## Computed values of mean nearest-neighbour distance and density for crystals of space group Cm that contain germanium

Calculations with r2SCAN in VASP yield the mean nearest-neighbour distance and density of 10 crystals of space group Cm that contain germanium, which the table collects.

```
crystal       mean nearest-neighbour distance (Å)  density (g/cm³)
Si2GeC5                                      1.74             4.13
Si5GeSnC3                                    1.99             4.11
Si5Ge2Sn2C                                   2.24             4.30
Ge11C                                        2.30             5.39
Si5Ge7                                       2.39             4.16
SiGe7                                        2.43             4.97
Si7Ge3Pb2                                    2.43             4.93
Si2Ge7Sn3                                    2.49             5.08
Ge2TeS                                       2.58             5.11
MnGeSb2TeSe4                                 2.63             5.56
```

In most cases, where the density is higher, the mean nearest-neighbour distance is larger too. Ge11C and SiGe7 go against this tendency: Ge11C has the higher density of the two (5.39 g/cm³ against 4.97 g/cm³), yet its mean nearest-neighbour distance, 2.30 Å, is smaller than that of SiGe7, 2.43 Å. Of the crystals in the table, MnGeSb2TeSe4 has the highest density, 5.56 g/cm³, and Si5GeSnC3 the lowest density, 4.11 g/cm³.